For 14 crystals that contain aluminium, the minimum direct gap, effective hole mass and density were calculated with r2SCAN+rVV10, using the unnamed code, and the results are collected in the following table. It should be kept in mind that the mean atomic mass is determined by the formula, not by the calculations.

| crystal | structure | minimum direct gap (eV) | mean atomic mass (u) | hole mass (mₑ) | density (g/cm³) |
|---|---|---|---|---|---|
| YAlInN3 | P3m1 | 2.4 | 45.45 | 0.693 | 6.41 |
| CaHfAl2O6 | R32 | 4.6 | 36.85 | 0.954 | 6.31 |
| MgHfAl2O6 | R32 | 4.5 | 35.28 | 0.841 | 6.30 |
| MgHfAl2O6 | P4/mmm | 3.7 | 35.28 | 1.761 | 6.24 |
| AlGa3In2N6 | P3m1 | 0.9 | 45.82 | 0.547 | 6.10 |
| Al2In4As5P | P3m1 | 0.9 | 76.57 | 0.179 | 4.93 |
| Al3GaInSb5 | R3m | 0.5 | 87.43 | 0.152 | 4.82 |
| AlGaSbAs | R3m | 0.9 | 73.35 | 0.151 | 4.76 |
| AlInP2 | R3m | 1.9 | 50.94 | 0.295 | 3.70 |
| Al3SbAsP | Imm2 | 1.5 | 51.43 | 0.271 | 3.57 |
| RbKAl2Br8 | Cmmm | 2.9 | 68.15 | 2.444 | 3.56 |
| Al6AsN5 | R32 | 1.1 | 25.57 | 0.369 | 2.97 |
| AlB3N4 | C2/m | 3.1 | 14.43 | 1.309 | 2.68 |
| Al3B5P2N6 | P3m1 | 0.4 | 17.56 | 0.120 | 2.22 |

The minimum direct gap ranges from 0.4 eV for Al3B5P2N6 to 4.6 eV for CaHfAl2O6. In general, the effective hole mass increases with the minimum direct gap, although the correspondence is not strict.

CaHfAl2O6 departs from this trend. Its minimum direct gap is larger than that of RbKAl2Br8 (4.6 eV against 2.9 eV), yet its effective hole mass is smaller (0.954 mₑ against 2.444 mₑ). Another such case is that of Al3SbAsP and AlGa3In2N6. The minimum direct gap of Al3SbAsP, 1.5 eV, is larger than that of AlGa3In2N6, 0.9 eV, whereas the effective hole mass of Al3SbAsP (0.271 mₑ) is smaller than that of AlGa3In2N6 (0.547 mₑ). Separating out the 3 crystals that contain oxygen gives a mean minimum direct gap of 4.3 eV for this group and 1.5 eV for the others.